The shear modulus, transverse speed of sound, Poisson's ratio and formation energy of 12 crystals of space group Imma were calculated with PET-MAD-S 1.6, using UPET, and are collected in the table.

| crystal | shear modulus (GPa) | transverse speed of sound (km/s) | Poisson's ratio | formation energy (eV/atom) |
|---|---|---|---|---|
| Hf2SnN4 | 92.3 | 3.1 | 0.301 | -1.1993 |
| HfVRe | 61.2 | 2.1 | 0.346 | -0.4128 |
| SrSnSe2 | 28.5 | 2.3 | 0.250 | -1.3801 |
| PtMoS4 | 26.4 | 2.1 | 0.297 | -0.5084 |
| PtSnSe4 | 23.5 | 1.9 | 0.254 | -0.4346 |
| MgCuAg | 38.7 | 2.4 | 0.299 | -0.0770 |
| TiSnS4 | 29.4 | 2.8 | 0.239 | -0.9997 |
| InCuAu | 21.0 | 1.3 | 0.389 | -0.0421 |
| PtSnS4 | 29.3 | 2.3 | 0.243 | -0.5088 |
| PtSnTe4 | 15.8 | 1.5 | 0.253 | -0.2778 |
| SnSeS | 25.1 | 2.2 | 0.255 | -0.4638 |
| PdMoS4 | 20.3 | 2.1 | 0.309 | -0.4374 |

A higher transverse speed of sound generally goes with a lower formation energy in this set. MgCuAg and PtMoS4 depart from this tendency. MgCuAg has the higher transverse speed of sound (2.4 km/s against 2.1 km/s), yet its formation energy (-0.0770 eV/atom) is higher than that of PtMoS4 (-0.5084 eV/atom).

For PtSnS4 -0.5088 eV/atom, PtSnSe4 -0.4346 eV/atom, PtSnTe4 -0.2778 eV/atom, which differ only in one element taken down a group, the formation energy grows steadily. The mean formation energy is -0.7520 eV/atom among the 7 crystals that contain tin and -0.2955 eV/atom among the remainder. With -0.0421 eV/atom, InCuAu shows the highest formation energy of the crystals listed, whereas SrSnSe2 shows the lowest formation energy, -1.3801 eV/atom.